**Table of minimum direct gap and effective hole mass: crystals of space group R-3m**

For 6 crystals of space group R-3m, VASP 6.6.1 calculations at the r2SCAN+D4 level give the minimum direct gap and effective hole mass shown below. Before these calculations, each structure was relaxed with PBEsol.

| crystal | minimum direct gap (eV) | hole mass (mₑ) |
|---|---|---|
| Li5BrCl4 | 6.201 | 0.9 |
| KCu3O2 | 1.774 | 3.0 |
| NaCu3O2 | 1.530 | 0.8 |
| LiCu3O2 | 1.492 | 0.6 |
| Cu3AgO2 | 0.996 | 0.5 |
| Cu3AuO2 | 0.624 | 0.4 |

Minimum direct gap ranges from 0.624 eV for Cu3AuO2 to 6.201 eV for Li5BrCl4. As effective hole mass rises, minimum direct gap mostly rises too. Against this tendency, the effective hole mass of KCu3O2 exceeds that of Li5BrCl4 (3.0 mₑ against 0.9 mₑ), while its minimum direct gap is smaller: 1.774 eV against 6.201 eV. Replacing one element by its heavier group neighbours raises the minimum direct gap each time: LiCu3O2 1.492 eV, NaCu3O2 1.530 eV, KCu3O2 1.774 eV.